For 10 crystals that contain tellurium, volume per atom and density of states near the Fermi level were computed using r2SCAN in the unnamed code, and the results are collected below.

| crystal | volume per atom (Å³) | DOS within 0.2 eV of the Fermi level (states/eV per atom) |
|---|---|---|
| ZrSnTe3 (R3m) | 38.232 | 0.17 |
| Ga2InCuTe4 (I-42m) | 31.446 | 0.52 |
| InCuTe2 (R3m) | 30.284 | 0.09 |
| Cu2SnTe3 (Imm2) | 28.706 | 0.09 |
| LuTe (WC type) | 27.637 | 0.98 |
| BeCu3Te4 (P-43m) | 24.296 | 0.58 |
| GaCuTe2 (I4_1/amd) | 22.631 | 0.52 |
| TeS3 (R-3c) | 21.643 | 0.57 |
| TiTe (WC type) | 21.245 | 0.30 |
| Hf2Ge2TeO (P4mm) | 18.231 | 0.13 |

For these entries, volume per atom and density of states near the Fermi level appear unrelated.